# Table of films that contain phosphorus with computed electron affinity and band gap

The table below lists electron affinity and band gap for 10 films that contain phosphorus, all calculated with PBE+D3 in SIESTA. The crystal structures had been relaxed beforehand, using PBE.

| crystal | crystal structure | film | electron affinity (eV) | band gap (eV) |
|---|---|---|---|---|
| GaIn2P3(100) | I-4m2 | 8.2 Å | 3.8 | 1.304 |
| Al2GaP3(100) | I-4m2 | 7.8 Å | 4.1 | 1.363 |
| Al2AsP(11-20) | P3m1 | 11.9 Å | 3.7 | 1.646 |
| InBSbP(11-20) | P3m1 | 3.9 Å | 4.0 | 0.951 |
| Al3As2P(11-20) | P3m1 | 4.0 Å | 3.5 | 2.102 |
| ZnGeP2(110) | I-42d | 7.8 Å | 4.6 | 0.720 |
| AlIn4P5(100) | Imm2 | 6.2 Å | 4.5 | 0.775 |
| GaInAsP(11-20) | P3m1 | 8.3 Å | 3.6 | 1.523 |
| AlInP2(11-20) | R3m | 8.1 Å | 3.9 | 1.517 |
| GaP(110) | zinc blende | 7.8 Å | 3.9 | 1.294 |

- The electron affinity runs from 3.5 eV for Al3As2P(11-20) up to 4.6 eV for ZnGeP2(110).
- As a rule, crystals with a larger electron affinity here have a smaller band gap, though not every pair follows it.
- Look at Al2GaP3(100) and GaP(110) to see that the rule is not strict: Al2GaP3(100) has a larger electron affinity (4.1 eV against 3.9 eV), but a larger band gap (1.363 eV against 1.294 eV).